Crystals that contain aluminium: Debye temperature, Young's modulus, volume per atom and minimum optical phonon frequency

This record gives calculated Debye temperature, Young's modulus, volume per atom and minimum optical phonon frequency for 9 crystals that contain aluminium. The calculations were run in VASP 6.6.1 with r2SCAN.

| crystal | structure | elastic Debye temperature (K) | Young's modulus (GPa) | volume per atom (Å³) | min. optical phonon at Γ (cm⁻¹) |
|---|---|---|---|---|---|
| AlIn4Sb5 | I-4m2 | 218 | 62 | 34.012 | 36 |
| ThAl | Cmcm | 248 | 102 | 26.858 | 84 |
| NbAl | Cmmm | 459 | 191 | 16.820 | 186 |
| AlB3As4 | Amm2 | 565 | 208 | 16.048 | 90 |
| TiAl3 | Cu3Au type | 632 | 193 | 15.455 | 272 |
| NbAlRu2 | Heusler | 519 | 341 | 14.576 | 207 |
| AlB3P4 | Amm2 | 854 | 254 | 13.858 | 129 |
| Y2ScAlN4 | P2/m | 678 | 288 | 12.303 | −61 |
| AlBiO3 | R3c | 449 | 196 | 11.026 | 80 |

A higher Young's modulus mostly went together with a higher Debye temperature. NbAlRu2 and TiAl3 went against this trend. NbAlRu2 had the higher Young's modulus of the two (341 GPa against 193 GPa), yet its Debye temperature was lower: 519 K against 632 K. The upper end of the Debye temperature range was 854 K, for AlB3P4. The lower end was 218 K, for AlIn4Sb5.

For the phonon data in the table, a negative sign marked an imaginary frequency. A structure with such a mode was not stable in this form.